A survey of band gap, mean nearest-neighbour distance, electron affinity and surface energy in films with (010) faces

For 8 films with (010) faces we collect here the band gap, mean nearest-neighbour distance, electron affinity and surface energy, obtained from calculations with r2SCAN in VASP 6.6.1.

```
crystal         crystal structure    film  band gap (eV)  mean nearest-neighbour distance (Å)  electron affinity (eV)  surface energy (J/m²)
Sc2HfGeO7(010)                 Cm   8.8 Å           4.45                               1.8765                   2.552                    1.3
AlGaIn4N6(010)                 Cm  10.2 Å           1.00                               1.9811                   4.280                    1.7
Al2BAs3(010)                 Imm2   5.7 Å           0.27                               2.2500                   4.459                    1.2
Al4GaAs5(010)                  Cm   6.0 Å           0.65                               2.4358                   4.934                    0.9
In3SbP2(010)                 Imm2  19.3 Å           0.64                               2.5942                   4.136                    0.7
ZnHg2Te3(010)                Imm2   6.9 Å           1.29                               2.7027                   3.914                    0.2
Al2GaBi3(010)                Imm2  20.2 Å           0.24                               2.7480                   4.133                    0.5
Pb4Te2SeS(010)               C2/m   4.4 Å           1.69                               2.8403                   3.244                    0.2
```

The 4 crystals that contain aluminium have a mean surface energy of 1.1 J/m², the others one of 0.6 J/m². The mean nearest-neighbour distance and the surface energy broadly run against each other: where the mean nearest-neighbour distance is larger, the surface energy is usually lower. Compare AlGaIn4N6(010) with Sc2HfGeO7(010). Although AlGaIn4N6(010) has the larger mean nearest-neighbour distance (1.9811 Å versus 1.8765 Å), its surface energy of 1.7 J/m² is higher than that of Sc2HfGeO7(010), which is 1.3 J/m².